The table below lists the volume per atom and density of 14 crystals that contain sulfur, calculated with RPBE in the unnamed code. The mean atomic mass was obtained from the formula and not from the calculations.

| crystal | volume per atom (Å³) | mean atomic mass (u) | density (g/cm³) |
|---|---|---|---|
| PbS (rock salt) | 28.13 | 119.63 | 7.1 |
| PbS (P4/nmm) | 28.14 | 119.63 | 7.1 |
| EuS (rock salt) | 26.27 | 92.01 | 5.8 |
| LaS (rock salt) | 26.09 | 85.48 | 5.4 |
| CuS (rock salt) | 15.11 | 47.80 | 5.3 |
| MnS (zinc blende) | 15.85 | 43.50 | 4.6 |
| CdS (zinc blende) | 27.12 | 72.23 | 4.4 |
| CdS (wurtzite) | 27.12 | 72.23 | 4.4 |
| BaS (rock salt) | 34.55 | 84.70 | 4.1 |
| ZnS (zinc blende) | 20.93 | 48.72 | 3.9 |
| ScS (rock salt) | 18.27 | 38.51 | 3.5 |
| SnS (zinc blende) | 36.10 | 75.38 | 3.5 |
| CuS (WC type) | 33.52 | 47.80 | 2.4 |
| K2S (antifluorite) | 37.01 | 36.75 | 1.6 |

Crystals with a higher mean atomic mass tend to have a higher density as well. An exception is SnS: its mean atomic mass (75.38 u) is higher than that of MnS (43.50 u), yet its density (3.5 g/cm³) is lower than that of MnS (4.6 g/cm³). Each atom of SnS occupies more volume than in MnS (36.10 Å³ against 15.85 Å³). This is the whole reason why SnS is the less dense of the two despite its heavier atoms, since density is the mean atomic mass divided by the volume per atom. The densities given here may be slightly low, since RPBE usually gives volumes somewhat larger than measured.